# Crystals of space group Pmmm: density of states near the Fermi level and Fermi velocity

The table holds calculated density of states near the Fermi level and Fermi velocity. It covers 12 crystals of space group Pmmm. The calculations used LDA in FLEUR MaX-R8.1. The geometries come from an earlier relaxation with PBEsol. Mean atomic mass comes from the chemical formula alone, not from the calculations.

```
crystal,DOS within 0.2 eV of the Fermi level (states/eV per atom),mean Fermi velocity (×10⁵ m/s),mean atomic mass (u)
Hf2SiGe,0.443,4.50,114.4
ZrVSi2,0.742,3.76,49.6
CoNiPt2,1.284,3.00,126.9
NiRu3,1.203,3.80,90.5
TiCoNiIr,0.972,2.82,89.4
TiAl2Mo,0.567,3.96,49.4
AlCuAg,0.352,9.14,66.1
Ni3Pt,1.678,2.22,92.8
ScCoH2,0.635,2.93,26.5
ZrWSi2,0.558,5.43,82.8
AlNiCu,0.422,6.33,49.7
ScTaH2,0.401,3.43,57.0
```

- The Fermi velocity ranges from 2.22 ×10⁵ m/s for Ni3Pt to 9.14 ×10⁵ m/s for AlCuAg.
- As a rule, the density of states near the Fermi level is lower where the Fermi velocity is higher. The rule is not strict.
- Compare NiRu3 and ScCoH2. The Fermi velocity of NiRu3 is higher: 3.80 ×10⁵ m/s against 2.93 ×10⁵ m/s. But its density of states near the Fermi level is higher: 1.203 states/eV per atom against 0.635 states/eV per atom.
- Likewise, the Fermi velocity of TiAl2Mo, 3.96 ×10⁵ m/s, is higher than that of ScTaH2, 3.43 ×10⁵ m/s. The density of states near the Fermi level of TiAl2Mo is higher, however: 0.567 states/eV per atom compared with 0.401 states/eV per atom.